Using PBEsol in GPAW 26.7.0, effective hole mass and minimum direct gap were calculated for 10 crystals of four elements, and the table gives the results. Unlike the other columns, the mean atomic mass comes from the formula, not from the calculations.

```
crystal	hole mass (mₑ)	mean atomic mass (u)	minimum direct gap (eV)
BePbSeS (P3m1)	0.424	81.81	0.67
Sc2Sb2Te3S3 (Cm)	0.258	81.24	1.00
Al6Sb3As2P (Cm)	0.206	59.00	0.41
MgHf2ZnO6 (R3)	1.585	54.27	4.51
MgZnSeS (Pmm2)	0.427	50.18	1.96
Sr3HfTi2O9 (P-3m1)	1.181	45.41	2.47
NaCuH2Se2 (C2)	1.108	41.08	2.14
MgGePN (P3m1)	0.324	35.48	1.85
CuSbC2O6 (R-3)	2.445	30.53	1.04
VBe2BO6 (R3)	1.830	17.58	2.97
```

On the whole, the crystals with a larger effective hole mass are also those with a larger minimum direct gap, with some exceptions. Against the trend, the minimum direct gap of CuSbC2O6 (1.04 eV) is smaller than that of Sr3HfTi2O9 (2.47 eV), even though the effective hole mass of CuSbC2O6 is larger, 2.445 mₑ against 1.181 mₑ. With 4.51 eV, MgHf2ZnO6 has the largest minimum direct gap in the table, while Al6Sb3As2P has the smallest, 0.41 eV. For the 3 crystals that contain antimony, the mean minimum direct gap comes to 0.82 eV. The other crystals give a mean of 2.37 eV.